Calculated minimum optical phonon frequency and Poisson's ratio for crystals of space group P4/mmm

Listed here are 18 crystals of space group P4/mmm with their minimum optical phonon frequency and Poisson's ratio. These are calculated values, obtained with PBEsol in the unnamed plane-wave code, not measurements.

| crystal | min. optical phonon at Γ (cm⁻¹) | Poisson's ratio |
|---|---|---|
| Hf2TaNbC4 | 116.9 | 0.201 |
| Zr2CN | 215.8 | 0.208 |
| Ba2NbFeO6 | 97.3 | 0.237 |
| Zr2HfTiN4 | 165.9 | 0.245 |
| BaNaNb2O6 | 56.0 | 0.265 |
| TiAl5Ir | 142.4 | 0.270 |
| ZrVSiC | -209.1 | 0.279 |
| Y3Zn2Cu | 74.4 | 0.289 |
| Al2CuRh3 | 116.5 | 0.295 |
| TiAl2Rh | 145.5 | 0.309 |
| AlRu3Mo2 | 105.6 | 0.314 |
| Ta2Al5Pt | 66.9 | 0.319 |
| MgFeO2 | 82.5 | 0.319 |
| HfNbGe2 | 66.9 | 0.326 |
| Ti2CuW | 143.6 | 0.339 |
| TiTaRu2 | 127.2 | 0.345 |
| Ta2IrW | 110.0 | 0.351 |
| La2CuAg | 68.3 | 0.362 |

No clear connection between the Poisson's ratio and the minimum optical phonon frequency can be seen in these data. Of the crystals listed, 3 contain carbon. Their mean Poisson's ratio is 0.229, while that of the others is 0.306.

When checking the phonon frequencies below, look first for negative entries. Each of them marks an imaginary frequency, which means the structure is not stable in the form listed. These results do not tell us whether every crystal here can be made. A few of them exist only on paper.